For 12 crystals that contain sulfur we calculated the density, band gap and volume per atom with r2SCAN+D3(BJ), using the unnamed plane-wave code, and the results are collected in the following table. The mean atomic mass simply follows from each formula and does not come from the calculations.

| crystal | density (g/cm³) | band gap (eV) | volume per atom (Å³) | mean atomic mass (u) |
|---|---|---|---|---|
| HfSn2Se2S4 (P3m1) | 5.4 | 1.0 | 23.79 | 78.0 |
| ZrHfSn4Se4S8 (Cm) | 5.1 | 0.9 | 23.83 | 73.2 |
| GaAgSeS (P-6m2) | 4.9 | 0.0 | 24.29 | 72.2 |
| Zr2HfSe2S4 (Cm) | 5.1 | 1.0 | 23.60 | 71.9 |
| Nb2SeS3 (P3m1) | 4.9 | 0.0 | 20.23 | 60.2 |
| GaAg2BSeS3 (P1) | 5.1 | 2.0 | 19.11 | 58.9 |
| PdS2 (CdI2 type) | 5.4 | 0.0 | 17.42 | 56.8 |
| TiSeS (P6_3mc) | 4.2 | 0.0 | 20.74 | 53.0 |
| Nb3MoS8 (Imm2) | 4.6 | 0.0 | 19.15 | 52.6 |
| ZrS2 (P2_1/c) | 4.2 | 1.0 | 20.27 | 51.8 |
| AlCuS2 (I-42d) | 3.6 | 2.3 | 18.08 | 38.7 |
| H2SeC6S2I2 (P-1) | 3.4 | 0.0 | 17.68 | 36.2 |

As a rule of thumb for this table, the mean atomic mass is higher in crystals whose volume per atom is larger. Not every pair fits. ZrS2 has a volume per atom of 20.27 Å³ and GaAg2BSeS3 one of 19.11 Å³, so the volume per atom of ZrS2 is larger, but the mean atomic mass of ZrS2 is lower: 51.8 u, compared with 58.9 u for GaAg2BSeS3.

GaAgSeS and HfSn2Se2S4 are another exception: GaAgSeS has the larger volume per atom (24.29 Å³ against 23.79 Å³), yet its mean atomic mass is lower, at 72.2 u compared with 78.0 u. Of the crystals in the table, GaAgSeS has the largest volume per atom, at 24.29 Å³, and PdS2 has the smallest volume per atom, at 17.42 Å³.